### Volume per atom and formation energy of crystals of space group I-42d that contain nitrogen

This entry collects volume per atom and formation energy of 9 crystals of space group I-42d that contain nitrogen. We calculated everything with PET-OMAD-S, using UPET.

| crystal | volume per atom (Å³) | formation energy (eV/atom) |
|---|---|---|
| MgHfN2 | 13.920 | -1.38 |
| BeSiN2 | 8.339 | -1.37 |
| MgSiN2 | 10.641 | -1.28 |
| CaCN2 | 18.885 | -0.79 |
| MgGeN2 | 11.783 | -0.69 |
| MgCN2 | 13.814 | -0.60 |
| InBN2 | 9.550 | -0.39 |
| GaInN2 | 13.301 | -0.29 |
| AgPN2 | 10.914 | -0.16 |

The formation energy runs from -1.38 eV/atom for MgHfN2 up to -0.16 eV/atom for AgPN2. Knowing the volume per atom here doesn't tell you much about the formation energy. MgHfN2 and MgCN2 have nearly the same volume per atom (13.920 Å³ and 13.814 Å³) but clearly different formation energies: -1.38 eV/atom and -0.60 eV/atom.